**Data set on strontium vacancies, with defect formation energy and maximum shift of a host atom**

Listed are 11 strontium vacancies with their defect formation energy and maximum shift of a host atom, as calculated in SevenNet with SevenNet-0.

| crystal | crystal structure | defect | defect formation energy (eV) | max. shift of a host atom (Å) |
|---|---|---|---|---|
| SrGa2 | P6/mmm | Sr vacancy, cell of 23 atoms | 2.286 | 0.05 |
| SrI2 | Pnma | Sr vacancy, cell of 23 atoms | 4.640 | 0.16 |
| Sr2TiNbO6 | Fm-3m | Sr vacancy, cell of 29 atoms | 2.885 | 0.13 |
| Sr2AsH | P4/mmm | Sr vacancy, cell of 31 atoms | 1.867 | 0.29 |
| Sr2MgH6 | P-3m1 | Sr vacancy, cell of 26 atoms | 3.071 | 0.39 |
| Sr3TiNb2O9 | P-3m1 | Sr vacancy (site 1 of 2), cell of 29 atoms | 2.827 | 0.13 |
| Sr2NbRuO6 | I4/m | Sr vacancy, cell of 29 atoms | 4.447 | 0.24 |
| Sr3P2O8 | R-3m | Sr vacancy (6-fold site), cell of 51 atoms | 9.311 | 0.13 |
| SrSi2 | I4_1/amd | Sr vacancy, cell of 29 atoms | 2.191 | 0.10 |
| SrRh2 | cubic Laves | Sr vacancy, cell of 23 atoms | 2.696 | 0.53 |
| SrTiO3 | P6_3/mmc | Sr vacancy (9-fold site), cell of 29 atoms | 7.895 | 0.39 |

The maximum shift of a host atom and the defect formation energy did not follow each other in any clear way here.

All defects were treated as neutral, with energies referred to atoms exchanged with the pure elements.